Minimum direct gaps for crystals of space group P4/mmm, as calculated

Calculations with G0W0@HSE06 in VASP 6.6.1 give the minimum direct gaps for the 8 crystals of space group P4/mmm in the table below. The crystal structures used here had been relaxed beforehand with HSE06. The mean atomic mass is not a result of the calculations. It follows directly from the formula of each crystal.

| crystal | mean atomic mass (u) | minimum direct gap (eV) |
|---|---|---|
| Mg3BN3 | 17.96 | 2.285 |
| ZrGe2SnO6 | 45.12 | 2.487 |
| SrCaSn2O6 | 46.11 | 4.222 |
| Sr2ZrSnO6 | 48.12 | 5.522 |
| BaCaSn2O6 | 51.08 | 3.798 |
| CaSn2PbO6 | 58.07 | 3.907 |
| Ba2HfTiO6 | 59.70 | 3.607 |
| ZrSnPb2O6 | 72.03 | 3.587 |

The minimum direct gap ranges from 2.285 eV for Mg3BN3 up to 5.522 eV for Sr2ZrSnO6. Knowing the minimum direct gap of a crystal in this table tells us little about its mean atomic mass.